Crystals that contain nitrogen: effective hole mass, minimum direct gap and effective electron mass

This table gives the effective hole mass, minimum direct gap and effective electron mass of 8 crystals that contain nitrogen as calculated with vdW-DF2 in SIESTA. The geometries come from a prior relaxation with PBE, a method other than the one used for the properties. Unlike the other columns, the mean atomic mass needs no calculation. It is fixed by the chemical formula.

```
crystal           hole mass (mₑ)  minimum direct gap (eV)  mean atomic mass (u)  electron mass (mₑ)
AlGaIn2N4 (Cm)               0.3                      0.9                    48               0.119
Sc5GaN6 (C2/m)               0.4                      0.6                    32               0.270
YGa2InN4 (Cm)                0.6                      0.8                    50               0.100
YAl2InN4 (Cm)                0.7                      1.9                    39               0.220
Ga2InB3N6 (P3m1)             1.0                      0.7                    31               0.528
AlIn2BN4 (Cm)                1.3                      0.8                    40               0.175
ScAlIn2N4 (Cm)               1.4                      1.5                    45               0.198
YAlIn2N4 (Cm)                1.4                      1.1                    50               0.159
```

As a rule, where the mean atomic mass is higher, the effective electron mass is smaller. ScAlIn2N4 and AlIn2BN4 go against this tendency: ScAlIn2N4 has the higher mean atomic mass (45 u against 40 u), yet its effective electron mass is larger, 0.198 mₑ against 0.175 mₑ. The effective electron mass spans from 0.100 mₑ for YGa2InN4 to 0.528 mₑ for Ga2InB3N6.